In this example we look at 11 manganese-doped crystals. For each of them the table gives the distance to the site's neighbours and maximum atomic spin moment, all calculated with PBE using VASP.

```
crystal  crystal structure                      defect  mean distance to neighbours (Å)  max. spin moment of an atom (μB)
Fe3O4                Fd-3m  Mn-doped, cell of 28 atoms                            1.853                              3.82
MgZn2O3             P6_3mc  Mn-doped, cell of 36 atoms                            2.054                              4.34
TiVO3                  R-3  Mn-doped, cell of 40 atoms                            2.141                              4.12
TiTa3C4              Pm-3m  Mn-doped, cell of 32 atoms                            2.192                              2.63
Hf2TiC3              P-3m1  Mn-doped, cell of 24 atoms                            2.199                              2.49
ZrTi2N3              P-3m1  Mn-doped, cell of 24 atoms                            2.204                              3.78
InN              rock salt  Mn-doped, cell of 32 atoms                            2.258                              3.75
FeS2                  Pa-3  Mn-doped, cell of 24 atoms                            2.281                              1.14
Rh2S3                 R-3c  Mn-doped, cell of 30 atoms                            2.335                              2.21
ZrWN2                P-6m2  Mn-doped, cell of 32 atoms                            2.348                              0.00
Fe                     bcc  Mn-doped, cell of 32 atoms                            2.437                              2.36
```

- If we sort the table by maximum atomic spin moment, Mn-doped MgZn2O3 comes out on top with 4.34 μB, and Mn-doped ZrWN2 sits at the bottom with 0.00 μB.
- There is a clear inverse trend between the distance to the site's neighbours and the maximum atomic spin moment. On the whole, the crystals with a larger distance to the site's neighbours show a smaller maximum atomic spin moment.
- We should not expect the rule to hold for every pair. For Mn-doped ZrTi2N3 and Mn-doped TiTa3C4, the distance to the site's neighbours values are 2.204 Å and 2.192 Å, so Mn-doped ZrTi2N3 has the larger one, but the maximum atomic spin moment values are 3.78 μB and 2.63 μB, and the maximum atomic spin moment of Mn-doped ZrTi2N3 is larger.
- Looking only at the distance to the site's neighbours, we could hardly tell Mn-doped InN (2.258 Å) from Mn-doped FeS2 (2.281 Å). Their maximum atomic spin moment, on the other hand, is clearly different, with 3.75 μB and 1.14 μB.